# Table of Fermi velocity and density of states near the Fermi level for crystals of two elements

The Fermi velocity and density of states near the Fermi level were calculated for 13 crystals of two elements. The method is BLYP. The program is SIESTA. The structures come from an earlier relaxation with PBE. The column for mean atomic mass follows directly from each formula.

| crystal | mean Fermi velocity (×10⁵ m/s) | mean atomic mass (u) | DOS within 0.2 eV of the Fermi level (states/eV per atom) |
|---|---|---|---|
| NbW (Cmmm) | 7.9 | 138.37 | 0.60 |
| TaS (WC type) | 6.3 | 106.50 | 0.60 |
| TiCu (P4/nmm) | 3.8 | 55.71 | 0.62 |
| FeCu3 (Fm-3m) | 4.4 | 61.62 | 0.56 |
| Zr3Al (Cu3Au type) | 3.3 | 75.16 | 0.75 |
| TiCu (CsCl type) | 2.0 | 55.71 | 1.88 |
| NbN (NiAs type) | 4.5 | 53.46 | 0.21 |
| Fe3Ge (Cu3Au type) | 2.7 | 60.04 | 0.75 |
| NiRu (P4/mmm) | 3.6 | 79.88 | 1.42 |
| LaSe (rock salt) | 6.4 | 108.94 | 0.65 |
| PtRh (R-3m) | 4.0 | 149.00 | 1.80 |
| BP (WC type) | 13.9 | 20.89 | 0.32 |
| BP (rock salt) | 11.0 | 20.89 | 0.38 |

The density of states near the Fermi level and the Fermi velocity tend to move in opposite directions. A higher density of states near the Fermi level mostly goes with a lower Fermi velocity. NbW is an exception. Its density of states near the Fermi level is higher than that of NbN (0.60 states/eV per atom against 0.21 states/eV per atom). But its Fermi velocity is higher: 7.9 ×10⁵ m/s against 4.5 ×10⁵ m/s. LaSe and FeCu3 are another exception. LaSe has the higher density of states near the Fermi level (0.65 states/eV per atom against 0.56 states/eV per atom), but its Fermi velocity is higher: 6.4 ×10⁵ m/s against 4.4 ×10⁵ m/s. The largest value of the density of states near the Fermi level is 1.88 states/eV per atom, for TiCu (CsCl type). The smallest is 0.21 states/eV per atom, for NbN.